Overview of volume per atom and maximum zone-centre phonon frequency without LO shift in crystals that contain hafnium

For this table we calculated the volume per atom and maximum zone-centre phonon frequency without LO shift of 19 crystals that contain hafnium, using MACE-MPA-0 as implemented in MACE. No calculation was needed for the mean atomic mass, because it is set by the formula of each crystal.

```
crystal     structure  mean atomic mass (u)  volume per atom (Å³)  max. phonon at Γ, no LO shift (cm⁻¹)
HfNiGe2        Pmn2_1                    96                  16.2                                245.13
Hf2ZnSi        P4/mmm                   113                  17.6                                247.86
HfP2           P6/mmm                    80                  16.7                                273.14
ZrHfIrP            Pm                   123                  17.7                                278.23
Hf3V2Al3     P6_3/mcm                    90                  17.4                                297.42
ZrHfTi2Si4       Pmm2                    60                  16.3                                350.06
Zr2HfPb3S9       P3m1                    85                  26.1                                383.23
HfVCrN3          I4mm                    54                  10.1                                529.98
HfTi2N2O         I4mm                    53                  10.6                                562.90
ZrHfN2          P-6m2                    74                  12.0                                604.60
HfMoCN            P-6                    75                  11.9                                621.67
Mg2HfSiO6          R3                    35                  10.3                                695.90
HfIr2WO8         Pmmm                    73                  11.8                                718.56
HfRuPb2O6        I4/m                    79                  13.5                                720.60
Zr2HfVO8         C222                    45                  13.9                                732.15
Sr2ZrHfO6      P2_1/c                    54                  14.1                                754.58
BaMgZrHfO6        I-4                    53                  13.6                                767.73
Mg2HfTiO6       Fm-3m                    37                  12.4                                911.55
HfGeO4          P-6m2                    53                  25.7                                935.35
```

Crystals with a higher maximum zone-centre phonon frequency without LO shift tend to have a lower mean atomic mass, though not in every case. One exception is HfRuPb2O6. Its maximum zone-centre phonon frequency without LO shift is higher than that of HfVCrN3 (720.60 cm⁻¹ against 529.98 cm⁻¹), yet its mean atomic mass is higher (79 u against 54 u). Of the crystals in the table, 9 contain oxygen. Their mean maximum zone-centre phonon frequency without LO shift is 755.48 cm⁻¹, while the rest average 383.13 cm⁻¹. If you sort by maximum zone-centre phonon frequency without LO shift, HfGeO4 comes out on top with 935.35 cm⁻¹, while HfNiGe2 sits at the bottom with 245.13 cm⁻¹. Although HfP2 and ZrHfIrP match closely in maximum zone-centre phonon frequency without LO shift, at 273.14 cm⁻¹ and 278.23 cm⁻¹, they differ clearly in mean atomic mass, at 80 u and 123 u.